# Crystals that contain sodium: band gaps

For 11 crystals that contain sodium, the band gaps were calculated with PBEsol+D3(BJ), using SIESTA. The results are gathered in the table below. The crystal structures were relaxed beforehand with PBEsol, a different method from the one used for these values. The column with the mean atomic mass is not calculated. Its values follow from the formula of each crystal.

```
crystal             band gap (eV)  mean atomic mass (u)
NaN3 (R-3m)                  4.02                 16.25
Na2HF (P4/mmm)               3.45                 16.50
NaAlO2 (R-3m)                4.93                 20.49
Na3Li3I2Cl4 (P2/m)           3.01                 40.45
Na3AlGeSe (Ima2)             0.42                 41.26
Na2In2GeS6 (Cc)              2.26                 49.15
NaBiS2 (Pmmn)                0.99                 74.02
NaBiS2 (Cmmm)                0.94                 74.02
NaBiS2 (P4/mmm)              0.00                 74.02
NaGaTe2 (I-42d)              1.49                 86.98
NaInTe2 (I4/mcm)             0.53                 98.25
```

Of all the crystals listed, NaAlO2 has the largest band gap, at 4.93 eV. The smallest band gap belongs to NaBiS2 (P4/mmm), at 0.00 eV. There is a tendency in the table for the band gap to be smaller where the mean atomic mass is higher. NaGaTe2 and Na3AlGeSe are one example that goes against this tendency. NaGaTe2 has the higher mean atomic mass (86.98 u against 41.26 u), but its band gap is larger: 1.49 eV against 0.42 eV. If we take the 3 crystals that contain bismuth, their mean band gap is 0.64 eV. For the remaining crystals it is 2.51 eV.

Measured band gaps are usually larger than those calculated with PBEsol+D3(BJ).